We calculated the density and volume per atom of 6 crystals of two elements with PBE+SOC, using VASP 6.6.1, and collect the values below. The mean atomic mass listed here is derived from the formula rather than calculated.

```
crystal  structure  density (g/cm³)  volume per atom (Å³)  mean atomic mass (u)
MnSi     rock salt              4.8                  14.2                 41.51
CdSe     rock salt              6.7                  23.7                 95.69
PdB2        P6/mmm              7.4                   9.6                 42.68
HgSe         I-4m2              7.6                  30.6                139.78
AgCl     rock salt              5.4                  22.0                 71.66
MgSe     rock salt              4.1                  20.9                 51.64
```

The volume per atom and the mean atomic mass tend to move together. Where the volume per atom is larger, the mean atomic mass is mostly higher too. An exception appears between MnSi (volume per atom 14.2 Å³, mean atomic mass 41.51 u) and PdB2 (volume per atom 9.6 Å³, mean atomic mass 42.68 u). The volume per atom is larger for MnSi, but its mean atomic mass is lower.